**Crystals that contain sodium, calculated band gap and formation energy**

The table lists band gap and formation energy for 20 crystals that contain sodium, calculated with LDA in Quantum ESPRESSO 7.5.

```
crystal,structure,band gap (eV),formation energy (eV/atom)
NaNbO3,R3c,2.7,-2.8369
Ba3NaSbO6,R-3c,3.1,-2.5926
Na3Ta2SbO9,P-3m1,3.2,-2.5686
BaNaZrBiO6,F-43m,1.6,-2.4853
NaLaSn2O6,Pmm2,1.8,-2.4133
Na2SO4,Fddd,5.3,-2.1407
NaSbO3,R3c,1.6,-1.8156
NaCuAgF4,Pc,0.6,-1.8082
Na2Te,antifluorite,2.1,-0.9201
NaGaSe2,I4/mcm,1.5,-0.8315
NaLi2As,Heusler,1.0,-0.6507
NaSbTe2,R-3m,0.7,-0.4381
NaAlSi,P4/nmm,0.0,-0.1082
NaZn2Ga2,I4/mmm,0.0,-0.0562
NaGaSi,P4/nmm,0.0,-0.0484
Na2MgCd,P6_3/mmc,0.0,-0.0016
NaZn2In2,I4/mmm,0.0,-0.0008
Na4HgRh2Si,R3m,0.0,0.0495
NaZn2Al2,I4/mmm,0.0,0.0784
NaMg2Zn2,I4/mmm,0.0,0.1446
```

Crystals with a higher formation energy mostly have a smaller band gap. The trend does not hold for Na2SO4 and NaNbO3. With −2.1407 eV/atom against −2.8369 eV/atom, the formation energy of Na2SO4 is higher, while its band gap, 5.3 eV against 2.7 eV, is larger.